The table lists 11 crystals that contain lead with their formation energy, band gap and mean nearest-neighbour distance. All values come from r2SCAN calculations run in VASP 6.6.1.

\begin{tabular}{lrrr}
\hline
crystal & formation energy (eV/atom) & band gap (eV) & mean nearest-neighbour distance (Å) \\
\hline
Pb3TeSe2 (P2/m) & -0.605 & 0.495 & 3.1233 \\
Y2Pb2O7 (Fd-3m) & -2.045 & 0.000 & 2.2758 \\
LuPb2AsSe6 (P4/mmm) & -0.399 & 0.000 & 2.7295 \\
ThFePb (P-62m) & -0.029 & 0.000 & 2.9481 \\
Ti3SnPb2O9 (P4/mmm) & -2.506 & 1.595 & 2.1265 \\
NaPbSb (P4/nmm) & -0.223 & 0.000 & 3.1713 \\
TaPbO3 (cubic perovskite) & -2.279 & 0.000 & 2.1919 \\
SrPb3S4 (Pm-3m) & -1.135 & 0.795 & 2.9949 \\
Ti3Pb (P6\_3/mmc) & -0.120 & 0.000 & 2.9136 \\
ZnPbSe2 (R-3m) & -0.561 & 0.000 & 2.7991 \\
Ca3PbO (Pm-3m) & -1.776 & 0.198 & 2.6276 \\
\hline
\end{tabular}

The mean nearest-neighbour distance and the formation energy tend to move together. A larger mean nearest-neighbour distance usually comes with a higher formation energy. There can be exceptions. Compare Pb3TeSe2 with Ti3Pb. The mean nearest-neighbour distance is 3.1233 Å for Pb3TeSe2 and 2.9136 Å for Ti3Pb. The formation energy is -0.605 eV/atom for Pb3TeSe2 and -0.120 eV/atom for Ti3Pb. So here the trend breaks, since the formation energy of Pb3TeSe2 is lower.

Likewise for SrPb3S4 compared with LuPb2AsSe6. The larger mean nearest-neighbour distance belongs to SrPb3S4, with 2.9949 Å against 2.7295 Å. Its formation energy should then follow the tendency. Instead it is lower, with -1.135 eV/atom against -0.399 eV/atom for LuPb2AsSe6. ThFePb has the highest formation energy here, -0.029 eV/atom. Ti3SnPb2O9 has the lowest, -2.506 eV/atom. Group the crystals. The 4 that contain oxygen have a mean formation energy of -2.151 eV/atom. The remaining ones have a mean of -0.439 eV/atom.